**Defect formation energy, maximum gap near the Fermi level and maximum shift of a host atom for a set of point defects in crystals that contain oxygen**

The table below lists the calculated defect formation energy, maximum gap near the Fermi level and maximum shift of a host atom of 6 point defects in crystals that contain oxygen. All values were obtained with r2SCAN in the unnamed plane-wave code.

```
crystal    crystal structure                                     defect  defect formation energy (eV)  max. gap near the Fermi level (eV)  max. shift of a host atom (Å)
In2O3                   R-3c           H interstitial, cell of 41 atoms                          1.00                               1.704                          0.289
Ta3NbN4O4                 Cm          Ta interstitial, cell of 37 atoms                          1.67                               0.991                          0.426
Al2CoO4               spinel               Co vacancy, cell of 55 atoms                          3.60                               1.832                          0.077
MoO3                    Pnna           O interstitial, cell of 33 atoms                          4.39                               1.821                          0.693
ZrTi3O8                   P2  O vacancy (site 1 of 4), cell of 23 atoms                          6.02                               2.577                          0.090
MgZnO2                Pmc2_1               Mg vacancy, cell of 31 atoms                          8.93                               2.533                          0.542
```

When the crystals are compared pairwise, the one with the higher defect formation energy mostly has the larger maximum gap near the Fermi level too. Against this trend, the Ta interstitial in Ta3NbN4O4 has a higher defect formation energy than the H interstitial in In2O3 (1.67 eV versus 1.00 eV), and still the maximum gap near the Fermi level of the Ta interstitial in Ta3NbN4O4 is smaller: 0.991 eV against 1.704 eV. At the upper end of the maximum gap near the Fermi level column stands the O vacancy in ZrTi3O8 with 2.577 eV. At the lower end stands the Ta interstitial in Ta3NbN4O4 with 0.991 eV.